For 12 crystals of space group P3m1 I calculated the minimum optical phonon frequency, density, formation energy and volume per atom with optB88-vdW, using SIESTA 5.4.2, and the following table sets out the results.

\begin{tabular}{lrrrr}
\hline
crystal & min. optical phonon at Γ (cm⁻¹) & density (g/cm³) & formation energy (eV/atom) & volume per atom (Å³) \\
\hline
YAlN2 & 58.4 & 4.13 & -1.6931 & 14.469 \\
MgZnO2 & 147.2 & 4.15 & -2.3564 & 12.186 \\
GaInP2 & 59.0 & 4.25 & -0.2715 & 24.071 \\
Ga3InSe2S2 & 16.4 & 4.44 & -0.6707 & 25.499 \\
ZrSeS & 111.0 & 4.58 & -1.6772 & 24.441 \\
In2SbP & 33.5 & 5.00 & -0.0992 & 31.732 \\
GaInAs2 & 42.9 & 5.15 & -0.2570 & 26.946 \\
Zn6Te2Se3S & 26.3 & 5.16 & -0.6244 & 24.567 \\
LaYO3 & 119.3 & 6.03 & -3.8397 & 15.198 \\
In2CO & 72.2 & 6.15 & -0.1747 & 17.392 \\
HfSeS & 102.5 & 6.69 & -1.6608 & 23.966 \\
LuYO3 & 117.3 & 7.76 & -3.8931 & 13.344 \\
\hline
\end{tabular}

The minimum optical phonon frequency ranges from 16.4 cm⁻¹ for Ga3InSe2S2 up to 147.2 cm⁻¹ for MgZnO2. If I compare two crystals from the table, the one with the larger volume per atom more often than not has the lower minimum optical phonon frequency.

I would point to ZrSeS and YAlN2 as a case that goes against this. Although ZrSeS has the larger volume per atom (24.441 Å³, compared with 14.469 Å³), its minimum optical phonon frequency (111.0 cm⁻¹) is higher than that of YAlN2 (58.4 cm⁻¹). The mean minimum optical phonon frequency is 114.0 cm⁻¹ for the 4 crystals that contain oxygen and 56.2 cm⁻¹ for all others.